The numbers below are calculated, not measured: density of states near the Fermi level and net spin moment per atom for 9 films that contain cobalt, obtained with r2SCAN+rVV10 in the unnamed plane-wave code. Before these calculations, the structures had been relaxed with a different method, PBE.

| crystal | crystal structure | film | DOS within 0.2 eV of the Fermi level (states/eV per atom) | net moment per atom (μB) |
|---|---|---|---|---|
| GaCoAgO3(100) | Pmn2_1 | 6.0 Å | 0.1 | 0.51 |
| Al2CoRh(110) | P4/mmm | 8.3 Å | 0.3 | 0.14 |
| LuMnCoSi2(100) | I-4m2 | 7.7 Å | 0.5 | 0.75 |
| ScTaCo2(110) | P4/mmm | 13.1 Å | 0.5 | 0.36 |
| Co3Ge2(11-20) | P-6m2 | 7.9 Å | 0.7 | 0.81 |
| Fe2CoNi(010) | Cm | 5.0 Å | 0.8 | 2.18 |
| Fe3CoNiPd(010) | Amm2 | 5.6 Å | 0.8 | 2.03 |
| Co2PdPt(110) | Pmmm | 8.7 Å | 0.9 | 1.23 |
| TaCo2(10-10) | P6_3/mmc | 8.3 Å | 1.2 | 1.05 |

Of all the entries, Al2CoRh(110) has the smallest net spin moment per atom (0.14 μB), while Fe2CoNi(010) has the largest (2.18 μB). As a rough rule, crystals with a higher density of states near the Fermi level here also tend to have a larger net spin moment per atom, though not in every case. TaCo2(10-10) and Fe2CoNi(010) go against the trend. The density of states near the Fermi level is higher for TaCo2(10-10) (1.2 states/eV per atom versus 0.8 states/eV per atom), but the net spin moment per atom of TaCo2(10-10) (1.05 μB) is smaller than that of Fe2CoNi(010) (2.18 μB).